### Minimum direct gaps of crystals that contain tellurium

The minimum direct gaps given here for 7 crystals that contain tellurium were obtained by calculation, using PBE+SOC as implemented in VASP. Before these calculations, all structures were relaxed with a different method, PBEsol. The column with the mean atomic mass is derived from the formula of each crystal rather than calculated.

| crystal | mean atomic mass (u) | minimum direct gap (eV) |
|---|---|---|
| TiTeO4 (Cmmm) | 40 | 0.873 |
| ZrTeO4 (Cmmm) | 47 | 1.651 |
| BeTe (zinc blende) | 68 | 3.275 |
| ZnCdTe2 (P3m1) | 108 | 0.557 |
| ZnCdTe2 (P-4m2) | 108 | 0.685 |
| HgTe (P3_121) | 164 | 0.299 |
| MgZnTe2 (P-4m2) | 86 | 1.367 |

As a general tendency, the minimum direct gap is smaller where the mean atomic mass is higher. Compare BeTe with TiTeO4. Although BeTe has the higher mean atomic mass (68 u, against 40 u for TiTeO4), its minimum direct gap of 3.275 eV is larger than the 0.873 eV of TiTeO4. The largest minimum direct gap in the table belongs to BeTe, at 3.275 eV. The smallest belongs to HgTe, at 0.299 eV.